Calculated with r2SCAN+D3(BJ) in the unnamed plane-wave code, the energy above the bulk and mean nearest-neighbour distance of 8 sheets that contain copper are collected in the table below.

\begin{tabular}{lrrr}
\hline
crystal & form & energy above the bulk (J/m²) & mean nearest-neighbour distance (Å) \\
\hline
Cu2Bi2SeSO2 & single layer & 2.112 & 2.3140 \\
Ca2CuBr2O2 & 3 layers & 0.334 & 2.3722 \\
Cu2WP2Cl2 & single layer & 0.364 & 2.2658 \\
CuTe & 4 layers & 0.438 & 2.5830 \\
Cu2SO4 & 2 layers & 0.582 & 1.5945 \\
Cu2WS4 & 2 layers & 0.346 & 2.2505 \\
CuCl2 & 4 layers & 0.228 & 2.2770 \\
CuSnO2 & single layer & 0.316 & 1.9956 \\
\hline
\end{tabular}

At 2.112 J/m², the energy above the bulk of Cu2Bi2SeSO2 is the highest in the set. That of CuCl2, 0.228 J/m², is the lowest. The energy above the bulk gives no clear indication of the mean nearest-neighbour distance here. The 3 crystals that contain sulfur have a mean energy above the bulk of 1.013 J/m², the others one of 0.336 J/m².